For 12 crystals of space group P-6m2 I calculated the minimum direct gap and volume per atom with PBE, running the calculations in VASP 6.6.1. The results are in the table that follows. The mean atomic mass is not a result of the calculations. It follows from the formula.

```
crystal    mean atomic mass (u)  minimum direct gap (eV)  volume per atom (Å³)
Y2MgTe4                     102                      1.1                 40.79
Rb3BrCl2                     68                      4.2                 39.36
Lu2Se2S                     108                      1.7                 28.27
GeSnO4                       43                      1.7                 25.56
RbCa4AsO3                    41                      1.7                 25.05
Lu2BeP2S                     75                      1.4                 23.87
La2AlBiO6                    61                      2.9                 16.07
GaInBi2O6                    70                      1.9                 14.88
MgSc2PbO6                    42                      0.9                 12.90
Sc3AlN4                      27                      1.7                 12.77
Mg3ZnO4                      25                      2.7                 11.46
MgAl2SiO6                    20                      1.4                  9.85
```

Of all the crystals here, Y2MgTe4 has the largest volume per atom (40.79 Å³), while MgAl2SiO6 has the smallest (9.85 Å³). A larger volume per atom usually goes with a higher mean atomic mass here.

Compare GeSnO4 with GaInBi2O6. Although GeSnO4 has the larger volume per atom, 25.56 Å³ against 14.88 Å³, its mean atomic mass of 43 u is lower than that of GaInBi2O6, 70 u. The mean volume per atom is 16.54 Å³ for the 7 crystals that contain oxygen and 29.01 Å³ for all other crystals here.